## Results for crystals of two elements, densities of states near the Fermi level

For 8 crystals of two elements I computed the densities of states near the Fermi level with PW91 in PySCF, and the results are collected in the table below. These calculations start from structures that had already been relaxed with PBE. The mean atomic mass in the table is not a calculated result but follows directly from the formula.

| crystal | structure | DOS within 0.2 eV of the Fermi level (states/eV per atom) | mean atomic mass (u) |
|---|---|---|---|
| WPb2 | P6_222 | 0.7 | 199.4 |
| WMo | R-3m | 0.8 | 139.9 |
| PtSn4 | Ccce | 0.3 | 134.0 |
| W2B | I4/mcm | 0.6 | 126.2 |
| PtSi | Pnma | 0.2 | 111.6 |
| TaN | P-62m | 0.1 | 97.5 |
| NbN | zinc blende | 0.7 | 53.5 |
| Al2Mo | Cmmm | 0.7 | 50.0 |

- The density of states near the Fermi level is highest for WMo, at 0.8 states/eV per atom, and lowest for TaN, at 0.1 states/eV per atom.
- Comparing the mean atomic mass with the density of states near the Fermi level row by row, no consistent pattern shows up.
- The 3 crystals that contain tungsten have a mean density of states near the Fermi level of 0.7 states/eV per atom, against 0.4 states/eV per atom for the rest.